Effective electron mass, effective hole mass and band gap computed for crystals that contain magnesium

This table contains calculated values of the effective electron mass, effective hole mass and band gap for 12 crystals that contain magnesium. The calculations were made with PBEsol in CP2K 2026.2. The crystal structures were relaxed with PBE before these calculations. Mean atomic masses are taken from the chemical formula and are not results of the calculations.

```
crystal	electron mass (mₑ)	mean atomic mass (u)	hole mass (mₑ)	band gap (eV)
SrLi8MgB4O12 (P2/m)	0.58	15	5.425	4.4
BaMgC2O6 (R-3c)	1.12	28	4.606	4.5
MgZnSi2O6 (R3)	0.35	24	2.417	4.1
Mg2SiGeO6 (R3)	0.38	25	2.112	4.2
MgZnSn2O6 (R3)	0.21	42	2.109	1.7
Mg2GeSnO6 (R3)	0.28	34	1.962	2.8
MgSiO3 (R3c)	0.40	20	1.733	4.7
Mg2HfTiO6 (P4/mmm)	0.26	37	1.607	0.5
MgZn4S5 (I-4m2)	0.17	45	0.401	2.0
MgZn3Cd2O6 (R3)	0.11	45	0.323	0.5
MgMn2Se3 (Cmcm)	0.70	62	0.305	0.7
MgZn2HgTe4 (Cm)	0.04	108	0.119	0.4
```

A band gap of 4.7 eV is calculated for MgSiO3, the largest value in the table. The smallest, 0.4 eV, belongs to MgZn2HgTe4. Crystals with a larger band gap tend to have a lower mean atomic mass. An exception is MgZn4S5: its band gap is larger than that of Mg2HfTiO6 (2.0 eV against 0.5 eV), yet its mean atomic mass is higher (45 u against 37 u).